For 13 crystals of space group Cm, the mean nearest-neighbour distance and formation energy given below were calculated with PBE, using GPAW. Values of the mean atomic mass were not calculated but follow from the composition stated in the formula.

| crystal | mean nearest-neighbour distance (Å) | formation energy (eV/atom) | mean atomic mass (u) |
|---|---|---|---|
| B2PN | 1.6932 | -0.395 | 16.7 |
| Al8Si2GeC3 | 2.1637 | 0.143 | 27.2 |
| KScZn2F8 | 2.0349 | -2.839 | 30.6 |
| Be6TeSe5 | 2.2572 | -0.711 | 48.0 |
| Si3Ge7C2 | 2.2124 | 0.395 | 51.4 |
| Ga3AsP2 | 2.4139 | -0.386 | 57.7 |
| SiGe11 | 2.4737 | 0.008 | 68.9 |
| Ge9Sn | 2.5115 | 0.017 | 77.2 |
| AlGa2InSbAs3 | 2.5311 | -0.290 | 78.5 |
| Ge13Sn3 | 2.5278 | 0.034 | 81.3 |
| AlGaInSb2As | 2.6071 | -0.195 | 88.3 |
| Na2MnSnTe4 | 2.9477 | -0.442 | 91.3 |
| AlGaIn8Sb10 | 2.7933 | -0.134 | 111.6 |

In general, the mean nearest-neighbour distance is larger where the mean atomic mass is higher. Although KScZn2F8 has a higher mean atomic mass than Al8Si2GeC3 (30.6 u and 27.2 u), its mean nearest-neighbour distance of 2.0349 Å is smaller than the 2.1637 Å of Al8Si2GeC3. Na2MnSnTe4 has the largest mean nearest-neighbour distance in the table, 2.9477 Å. The smallest value, 1.6932 Å, belongs to B2PN.